For this part of the work we calculated the mean nearest-neighbour distance, Debye temperature and elastic constant C11 of 7 crystals of space group P4mm, using r2SCAN as implemented in VASP, and the results are collected in the table below.

| crystal | mean nearest-neighbour distance (Å) | elastic Debye temperature (K) | C11 (GPa) |
|---|---|---|---|
| Ba2TiPbO6 | 2.155 | 446.54 | 267 |
| Ba2ZrTiO6 | 2.152 | 547.54 | 310 |
| Ba2TiSnO6 | 2.147 | 536.01 | 314 |
| Ba2HfTiO6 | 2.145 | 522.25 | 325 |
| PbTiO3 | 1.993 | 327.66 | 238 |
| TiSnO3 | 1.954 | 377.58 | 197 |
| ReMoO6 | 1.819 | 572.03 | 363 |

There is a general tendency for the Debye temperature to be higher where the elastic constant C11 is higher, even if not every crystal follows it. This tendency does not hold everywhere. Ba2HfTiO6 has a higher elastic constant C11 than Ba2ZrTiO6 (325 GPa against 310 GPa), yet its Debye temperature of 522.25 K is lower than the 547.54 K of Ba2ZrTiO6. The highest elastic constant C11 in the table belongs to ReMoO6 (363 GPa), and the lowest to TiSnO3 (197 GPa).

The calculations do not establish that all of these crystals can be made, and some of them are purely hypothetical.